## Computed maximum instantaneous d-shell moment and quasiparticle mass enhancement for crystals of three elements

Using PBEsol+DMFT as implemented in w2dynamics 1.1.5 on the bands of Quantum ESPRESSO 7.5, we obtain the maximum instantaneous d-shell moment and quasiparticle mass enhancement of 18 crystals of three elements, shown in the table. All crystal structures are relaxed beforehand with r2SCAN. The DMFT results are for the paramagnetic state at 600 K.

| crystal | structure | max. instantaneous moment of a d shell (μB) | mass enhancement |
|---|---|---|---|
| BaMo2O6 | P-31m | 1.66 | 1.72 |
| TiAlCo2 | P4/mmm | 1.60 | 1.57 |
| Ga2Co3Ge2 | Immm | 1.37 | 1.37 |
| AlCoGe | P4/nmm | 1.32 | 1.22 |
| TaV2N3 | R32 | 1.67 | 1.20 |
| AlCo2Si2 | P-3m1 | 1.28 | 1.18 |
| NiPdGe | P4/nmm | 0.97 | 1.13 |
| In3Ru2Pb | Fmmm | 1.46 | 1.12 |
| TiTa2W | Heusler | 1.64 | 1.11 |
| Ti2Nb4C3 | P-3m1 | 1.70 | 1.09 |
| TaAl3Ni2 | P4/mmm | 0.93 | 1.09 |
| Al8Pt7Ru | Pm-3m | 1.38 | 1.07 |
| HfNbSi | Ima2 | 1.74 | 1.06 |
| TiNbC2 | R-3m | 1.65 | 1.06 |
| TiTaSi4 | F222 | 1.63 | 1.05 |
| Ta3MoSi2 | Fmm2 | 1.76 | 1.04 |
| Ta4NiPt | I422 | 1.08 | 1.03 |
| HfCuN2 | P3m1 | 0.42 | 1.01 |

Knowing the quasiparticle mass enhancement of a crystal here says little about its maximum instantaneous d-shell moment. The quasiparticle mass enhancement ranges from 1.01 for HfCuN2 to 1.72 for BaMo2O6.

The 4 crystals that contain cobalt have a mean quasiparticle mass enhancement of 1.33, and the others one of 1.13. Ta4NiPt and HfCuN2 have nearly the same quasiparticle mass enhancement (1.03 and 1.01), but their maximum instantaneous d-shell moment differs clearly (1.08 μB against 0.42 μB).